Using MACE-MPA-0 in MACE 0.3.16, we obtain the transverse speed of sound, volume per atom, shear modulus and bulk modulus of 13 crystals of space group P4/mmm that contain bromine. The table below lists the results.

```
crystal    transverse speed of sound (km/s)  volume per atom (Å³)  shear modulus (GPa)  bulk modulus (GPa)
SbBrO2                                 3.21                 20.86                 47.8                75.9
Li6BrClO2                              3.97                 12.41                 39.8                57.3
Sc2PBr3                                2.86                 25.60                 31.8                52.2
CaMnPBr                                2.87                 23.42                 30.1                47.1
LaSc2S4Br                              2.27                 30.11                 15.6                53.4
Li2IBr                                 1.89                 24.55                 13.4                21.7
CsPbBrCl2                              1.49                 39.85                  9.1                21.0
CsPbBr2Cl                              1.41                 41.64                  8.5                20.8
K2BrCl                                 1.71                 30.39                  7.7                16.1
Cs2BrCl                                1.26                 39.57                  6.3                14.2
CsTlIBr2                               1.08                 44.17                  5.5                16.3
Cs2IBr                                 1.13                 46.36                  5.4                11.0
CsTlI2Br                               0.99                 47.30                  4.6                15.9
```

The bulk modulus is highest for SbBrO2, at 75.9 GPa, and lowest for Cs2IBr, at 11.0 GPa. In most cases, a crystal with a higher shear modulus also has a higher bulk modulus. Sc2PBr3 and LaSc2S4Br go against this tendency: Sc2PBr3 has the higher shear modulus (31.8 GPa against 15.6 GPa), yet its bulk modulus is lower (52.2 GPa against 53.4 GPa).